Using UPET at the PET-OMat-S level, we computed the bulk modulus, density, shear modulus and lattice parameter c of 14 crystals of space group P31m that contain phosphorus. The table collects these results.

| crystal | bulk modulus (GPa) | density (g/cm³) | shear modulus (GPa) | c (Å) |
|---|---|---|---|---|
| Al6P5N | 92 | 2.451 | 50.17 | 6.126 |
| Al6AsP2N3 | 106 | 3.030 | 57.50 | 5.857 |
| GaB5P6 | 135 | 3.289 | 120.71 | 5.472 |
| Al6As5P | 67 | 3.405 | 41.25 | 6.588 |
| B6AsP2N3 | 200 | 3.690 | 146.47 | 4.936 |
| Ga6P5N | 84 | 4.264 | 54.21 | 6.198 |
| GaIn5P6 | 60 | 4.516 | 33.93 | 6.810 |
| Al2In3BSb3P3 | 58 | 4.607 | 32.28 | 6.854 |
| Ga5InAs3P3 | 62 | 4.661 | 37.94 | 6.622 |
| Ga6As3P2N | 74 | 4.880 | 45.70 | 6.354 |
| AlIn3B2Sb3P3 | 63 | 4.892 | 20.64 | 6.737 |
| Ga6Sb3As2P | 51 | 5.058 | 30.79 | 6.915 |
| Ga6As3PN2 | 81 | 5.184 | 46.66 | 6.204 |
| Ca3Zn6Bi2As3P | 48 | 5.640 | 21.11 | 7.189 |

In most cases, the crystal with the higher density also has the larger lattice parameter c. Compare Ga6As3PN2 with GaIn5P6. Although Ga6As3PN2 has the higher density of the two (5.184 g/cm³ against 4.516 g/cm³), its lattice parameter c of 6.204 Å is smaller than the 6.810 Å of GaIn5P6. The density ranges from 2.451 g/cm³ for Al6P5N to 5.640 g/cm³ for Ca3Zn6Bi2As3P. Among the crystals that contain aluminium, 5 in number, the density averages 3.677 g/cm³. The other crystals average 4.576 g/cm³.